**Results for point defects in crystals that contain carbon: change in volume per atom and distance to the site's neighbours**

Using PET-OMAD-S in UPET 0.3.1, we obtain the change in volume per atom and distance to the site's neighbours of 7 point defects in crystals that contain carbon. The table below lists the results.

```
crystal   crystal structure                                                               defect  change in volume (%)  mean distance to neighbours (Å)
Zr2Al4C5               R-3m                                                             8.33% Cd                 1.808                             2.26
Nb3W3C5                  Cm                                                             16.7% Sc                 1.730                             2.22
Si2GeC                P-4m2                                                             6.25% Al                 0.533                             2.08
SiC                    Imm2  B-doped, +2.25% biaxial strain in the (110) plane, cell of 32 atoms                 0.510                             1.95
NbMo2CN2              P-6m2                                            O-doped, cell of 24 atoms                 0.317                             2.21
TiNbAlC               P-6m2                                           Si-doped, cell of 32 atoms                -0.691                             2.93
Sc2C              CdI2 type                                           Ta-doped, cell of 27 atoms                -2.195                             2.09
```

The change in volume per atom is largest for Zr2Al4C5 with 8.33% Cd, at 1.808 %, and smallest for Ta-doped Sc2C, at -2.195 %. In this table, the change in volume per atom does not follow the distance to the site's neighbours in any clear way. With 2.08 Å and 2.09 Å, the distance to the site's neighbours of Si2GeC with 6.25% Al and Ta-doped Sc2C is almost equal, while the change in volume per atom is 0.533 % for Si2GeC with 6.25% Al and -2.195 % for Ta-doped Sc2C.